For 10 crystals of 5 elements, the band gaps were calculated with WC, using Quantum ESPRESSO, and are collected in the table that follows. The structures on which these results rest had been relaxed with PBE beforehand. Unlike the other columns, the mean atomic mass is not calculated but obtained from the formula of each crystal.

```
crystal              mean atomic mass (u)  band gap (eV)
AlGa2InAs2N2 (P3m1)                  57.4          0.000
TaSi2Ge2PbC2 (P2)                    76.7          0.000
ZrHfTi3W3Si8 (Pmm2)                  74.3          0.000
BaCaLiMgZn2 (Pm)                     56.6          0.000
Ta4NbWCN5 (Pm)                       90.2          0.000
KNaNbVO6 (Pmmm)                      30.2          0.502
ScBiSb2Te3Se3 (Pm)                  111.7          0.788
KNaPt4Se3S3 (Cm)                     98.0          0.947
Al2Cu2SbPCl2 (C2)                    50.6          1.116
Cs2GaTlCl3F3 (R3m)                   70.3          1.234
```

In this table, the mean atomic mass and the band gap show no clear relation to each other.

These calculations say nothing about whether all of the crystals can be made. Some are purely hypothetical and exist only on paper.